Calculations with MACE-MPA-0 in MACE give the density and mean nearest-neighbour distance of 10 crystals that contain tungsten, collected in the table. The mean atomic mass is not a calculated result but follows from the chemical formula.

```
crystal,density (g/cm³),mean nearest-neighbour distance (Å),mean atomic mass (u)
TiAl2Ru2W (Imm2),9.10,2.61,81.30
W3Mo5N8 (P3m1),11.95,2.16,71.46
BaCaWPbO6 (I-4),7.31,2.15,66.44
Au6Pt6WMo3 (I4mm),17.51,2.80,176.50
TaWMo (I4mm),15.43,2.76,153.58
Ta5W (P2/m),16.91,2.83,181.43
MnCo2WP2 (Pmn2_1),10.00,2.26,69.77
TiW3 (R-3m),15.53,2.74,149.85
TiW (CsCl type),12.11,2.74,115.85
Hf2W3N5 (R-3m),14.88,2.20,97.85
```

Crystals with a higher density tend to have a higher mean atomic mass as well. The trend does not hold for W3Mo5N8 and TiAl2Ru2W. Although the density of W3Mo5N8 is higher (11.95 g/cm³ versus 9.10 g/cm³), its mean atomic mass, 71.46 u, is lower than that of TiAl2Ru2W, 81.30 u. Although the atoms of TiAl2Ru2W are heavier than those of W3Mo5N8, each takes up more volume (14.83 Å³ against 9.93 Å³), and this accounts for the lower density of TiAl2Ru2W.